This table contains calculated values of band gap, ionisation energy and electron affinity for 6 sheets that contain sulfur. All calculations were done in ABINIT using LDA. The calculations used crystal structures relaxed with r2SCAN+D3(BJ).

\begin{tabular}{lrrrr}
\hline
crystal & form & band gap (eV) & ionisation energy (eV) & electron affinity (eV) \\
\hline
W3MoS8 & single layer & 1.76 & 6.03 & 4.3 \\
WSeS & single layer & 1.69 & 5.64 & 3.9 \\
SiS2 & 2 layers & 1.45 & 5.74 & 4.3 \\
SnS2 & 4 layers & 1.35 & 6.88 & 5.5 \\
WS2 & 4 layers & 1.08 & 5.37 & 4.3 \\
ZrS2 & 3 layers & 0.98 & 6.59 & 5.6 \\
\hline
\end{tabular}

- There is a tendency for the ionisation energy to be higher in crystals whose electron affinity is larger.
- One exception is WS2. Its electron affinity is larger than that of WSeS (4.3 eV against 3.9 eV), but its ionisation energy, 5.37 eV, is lower than that of WSeS, 5.64 eV.
- Of the crystals in the table, 3 contain tungsten. Their mean ionisation energy is 5.68 eV, while that of the others is 6.40 eV.
- SnS2 has the highest ionisation energy (6.88 eV) and WS2 the lowest (5.37 eV).